### Crystals of space group P6_3/mmc: calculated density and volume per atom

Below are calculated values of the density and volume per atom for 13 crystals of space group P6_3/mmc. The method is SevenNet-0, and the program is SevenNet. The mean atomic mass in the table was not calculated. It is taken from the formula.

| crystal | density (g/cm³) | volume per atom (Å³) | mean atomic mass (u) |
|---|---|---|---|
| Sc2In | 4.85 | 23.361 | 68 |
| GaAuO2 | 9.87 | 12.567 | 75 |
| Ba3CaNb2O9 | 5.32 | 16.258 | 52 |
| Co3Mo | 9.78 | 11.572 | 68 |
| AlAuO2 | 9.22 | 11.522 | 64 |
| NdAuPb | 11.74 | 25.848 | 183 |
| InAg2 | 9.18 | 19.935 | 110 |
| Ti2AlN | 4.27 | 13.295 | 34 |
| NaNbO2 | 5.44 | 11.278 | 37 |
| GaInTe3 | 5.71 | 32.976 | 113 |
| ScN | 3.64 | 13.452 | 29 |
| Hf2S | 11.04 | 19.507 | 130 |
| Li2MgPb | 4.53 | 22.489 | 61 |

As a tendency, the mean atomic mass is higher in crystals whose density is higher. This does not hold for every pair. The tendency fails for Co3Mo and GaInTe3. Of the two, Co3Mo has the higher density, with 9.78 g/cm³ against 5.71 g/cm³. But the mean atomic mass of Co3Mo is lower: 68 u against 113 u. Density is mean atomic mass divided by volume per atom. The atoms of GaInTe3 are heavier than those of Co3Mo. But the volume per atom is 32.976 Å³ against 11.572 Å³. This is why GaInTe3 is less dense. The density is highest for NdAuPb, with 11.74 g/cm³. It is lowest for ScN, with 3.64 g/cm³.